A computational survey of electron affinity, minimum direct gap and ionisation energy in films with (110) faces

We report the electron affinity, minimum direct gap and ionisation energy of 11 films with (110) faces. All values were obtained from WC calculations performed with GPAW 26.7.0. All calculations were performed on structures previously relaxed at the r2SCAN level.

| crystal | crystal structure | film | electron affinity (eV) | minimum direct gap (eV) | ionisation energy (eV) |
|---|---|---|---|---|---|
| ScAsO4(110) | I4_1/amd | 9.5 Å | 4.4 | 3.5 | 7.85 |
| ZrSiO4(110) | I4_1/amd | 9.4 Å | 3.6 | 4.3 | 7.79 |
| BeS(110) | zinc blende | 10.3 Å | 2.0 | 4.7 | 6.47 |
| Ga2InP3(110) | Cmc2_1 | 7.7 Å | 3.8 | 1.9 | 5.55 |
| Ga3AsN2(110) | Cmc2_1 | 10.3 Å | 4.2 | 1.4 | 5.42 |
| AgInTe2(110) | I-42d | 6.8 Å | 4.3 | 1.2 | 5.27 |
| ZnSnAs2(110) | I-42d | 4.1 Å | 4.2 | 1.2 | 5.15 |
| GaAs(110) | zinc blende | 6.0 Å | 4.8 | 0.9 | 5.05 |
| CsTlICl(110) | P4mm | 3.4 Å | 1.9 | 3.0 | 4.88 |
| Si(110) | Ia-3 | 7.0 Å, H-capped | 3.6 | 1.1 | 4.68 |
| PbSe(110) | rock salt | 8.6 Å | 3.5 | 1.1 | 4.51 |

The minimum direct gap generally follows the ionisation energy, being larger in crystals whose ionisation energy is higher. One departure from the trend concerns AgInTe2(110) and CsTlICl(110): the ionisation energy of AgInTe2(110) is higher (5.27 eV versus 4.88 eV), yet its minimum direct gap (1.2 eV) is smaller than that of CsTlICl(110) (3.0 eV). The ionisation energy ranges from 4.51 eV for PbSe(110) to 7.85 eV for ScAsO4(110).